Calculated maximum zone-centre phonon frequency without LO shift and bulk modulus for crystals of space group P4/mmm that contain bromine

The table below lists 9 crystals of space group P4/mmm that contain bromine. For each crystal it gives the maximum zone-centre phonon frequency without LO shift and bulk modulus. All values were calculated with PET-MAD-S 1.6 in UPET 0.3.1.

```
crystal	max. phonon at Γ, no LO shift (cm⁻¹)	bulk modulus (GPa)
BaSrLi2Br6	341	31.90
NaCuBr2	220	35.90
Rb2CdPbBr6	172	21.85
NaSnBr2F	154	27.63
Cs2CuBiBr6	152	26.11
In2BrF	99	20.72
CsTlIBr	96	12.57
Cs2IBr	82	12.67
CsSnI2Br	56	17.27
```

A pattern appears when we sort by maximum zone-centre phonon frequency without LO shift. As the maximum zone-centre phonon frequency without LO shift becomes higher, the bulk modulus mostly becomes higher. Some crystals may break the pattern. Here is one exception. The maximum zone-centre phonon frequency without LO shift of CsTlIBr is 96 cm⁻¹, and that of CsSnI2Br is 56 cm⁻¹. So CsTlIBr has the higher maximum zone-centre phonon frequency without LO shift. But the bulk modulus of CsTlIBr is lower: 12.57 GPa, compared with 17.27 GPa for CsSnI2Br.

Some crystals contain iodine. There are 3 of them. On average, their bulk modulus is 14.17 GPa. For the others, the average is 27.35 GPa. The bulk modulus is highest for NaCuBr2. Its value is 35.90 GPa. The bulk modulus is lowest for CsTlIBr. Its value is 12.57 GPa.